### Calculated Fermi velocity and density of states near the Fermi level of crystals that contain platinum

Calculations with r2SCAN+rVV10 in VASP 6.6.1 were made for 16 crystals that contain platinum, and the Fermi velocity and density of states near the Fermi level obtained from them are listed below. All structures used here had first been relaxed with PBE.

| crystal | mean Fermi velocity (×10⁵ m/s) | DOS within 0.2 eV of the Fermi level (states/eV per atom) |
|---|---|---|
| MnPt (P4/mmm) | 9.33 | 0.23 |
| NiPtSiGe (P4mm) | 6.24 | 0.26 |
| AlPtIr (P3m1) | 7.57 | 0.34 |
| CoCu2Pt (P2/m) | 4.94 | 0.48 |
| MnFePt2 (I-4m2) | 4.46 | 0.48 |
| MnFeNiPt (Pmmm) | 4.68 | 0.52 |
| PtWGe (I4mm) | 4.34 | 0.53 |
| Ni2PdPt (R-3m) | 5.05 | 0.58 |
| Ni2PdPt (P2/m) | 4.55 | 0.63 |
| InPt3 (Cu3Au type) | 4.02 | 0.74 |
| VPt3 (I4/mmm) | 3.74 | 0.77 |
| CoPt (P4/mmm) | 4.44 | 0.79 |
| AlCoPt (P3m1) | 3.18 | 0.79 |
| Co2NiPt (Pmmm) | 3.46 | 0.80 |
| Fe3Pt (Cu3Au type) | 3.06 | 0.96 |
| PdPt (I4_1/amd) | 2.72 | 1.89 |

Among the crystals of the table, MnPt had the highest Fermi velocity, at 9.33 ×10⁵ m/s, and PdPt the lowest, at 2.72 ×10⁵ m/s. Where the Fermi velocity was higher, the density of states near the Fermi level was mostly lower.

This did not hold for Ni2PdPt (R-3m) and MnFePt2. The Fermi velocity of Ni2PdPt (R-3m) was higher (5.05 ×10⁵ m/s against 4.46 ×10⁵ m/s), while its density of states near the Fermi level was higher (0.58 states/eV per atom against 0.48 states/eV per atom). Splitting the table into the 3 crystals that contain manganese and the rest gave mean values of the Fermi velocity of 6.16 ×10⁵ m/s and 4.41 ×10⁵ m/s, respectively.